# Calculated formation energy, elastic constant C44, minimum optical phonon frequency and bulk modulus for crystals of space group I-4

The table below lists the formation energy, elastic constant C44, minimum optical phonon frequency and bulk modulus of 10 crystals of space group I-4, all calculated with PBEsol in VASP 6.6.1.

```
crystal     formation energy (eV/atom)  C44 (GPa)  min. optical phonon at Γ (cm⁻¹)  bulk modulus (GPa)
Ga5AsP4                         -0.385      65.02                              102                  82
ZnCdSi2As4                      -0.122      49.94                               56                  71
GaIn4As5                        -0.215      38.07                               61                  58
BeSO4                           -1.958      34.00                              170                  32
Al2HgS4                         -0.843      32.58                               66                  41
BeSeO4                          -1.388      28.97                              167                  30
ZnAg2SiS4                       -0.512      24.40                               32                  74
Cd4HgSe5                        -0.485      22.08                               35                  52
BeTeO4                          -1.431      17.71                              154                  22
ScSbO4                          -2.086       2.70                               59                   8
```

In most cases, the crystal with the higher elastic constant C44 also has the higher bulk modulus. The tendency does not hold for BeSO4 and ZnAg2SiS4. The elastic constant C44 of BeSO4 is higher, 34.00 GPa against 24.40 GPa, but its bulk modulus, 32 GPa, is lower than that of ZnAg2SiS4, 74 GPa.

Compare also BeSeO4 with Cd4HgSe5. With 28.97 GPa against 22.08 GPa, BeSeO4 has the higher elastic constant C44, while its bulk modulus is lower: 30 GPa for BeSeO4 and 52 GPa for Cd4HgSe5. Averaged over the 3 crystals that contain arsenic, the elastic constant C44 is 51.01 GPa. For the remaining crystals the average is 23.21 GPa. In the series BeSO4 34.00 GPa, BeSeO4 28.97 GPa, BeTeO4 17.71 GPa, one element moves down its group of the periodic table, and the elastic constant C44 falls at each step. The elastic constant C44 ranges from 2.70 GPa for ScSbO4 to 65.02 GPa for Ga5AsP4.